### Ionisation energy, electron affinity and band gap calculated for films with (100) faces

The table below lists the ionisation energy, electron affinity and band gap of 12 films with (100) faces. All values were calculated with optB86b-vdW in VASP. The crystal structures used here had been relaxed beforehand with r2SCAN.

```
crystal         crystal structure             film  ionisation energy (eV)  electron affinity (eV)  band gap (eV)
Al2BAsP2(100)               I-4m2            3.6 Å                     5.2                    3.56          1.671
SnPb2Se3(100)              I4/mmm            8.6 Å                     4.7                    3.90          0.842
AlInP2(100)                 P-4m2           10.0 Å                     5.4                    4.46          0.968
Zn5TeS4(100)                I-4m2            7.8 Å                     5.2                    3.81          1.376
Si3Ge(100)                 Pmn2_1  7.8 Å, H-capped                     5.0                    3.24          1.722
Li2MgZrO4(100)              I-4m2           10.5 Å                     5.4                    2.28          3.090
Si3GeSn2(100)                Imm2  8.2 Å, H-capped                     4.5                    3.90          0.642
IrSnSe(100)                P2_1/c           11.8 Å                     4.4                    4.23          0.182
Cd3SeS2(100)                 Imm2           10.4 Å                     6.0                    4.57          1.392
B3Sb2As(100)                 Imm2            7.2 Å                     5.1                    4.74          0.352
BaZn2P2(100)               I4/mmm            7.9 Å                     4.0                    3.59          0.370
PbHBrO(100)                  Pnma           10.9 Å                     6.7                    3.90          2.791
```

Of all the crystals in the table, Li2MgZrO4(100) had the largest band gap (3.090 eV), and IrSnSe(100) had the smallest band gap (0.182 eV). Crystals with a larger band gap tended to have a higher ionisation energy as well. An exception to this was Si3Ge(100): its band gap (1.722 eV) was larger than that of AlInP2(100) (0.968 eV), but its ionisation energy (5.0 eV) was lower than that of AlInP2(100) (5.4 eV). Averaged over the 3 crystals that contain tin, the band gap was 0.555 eV. For the other crystals it was 1.526 eV.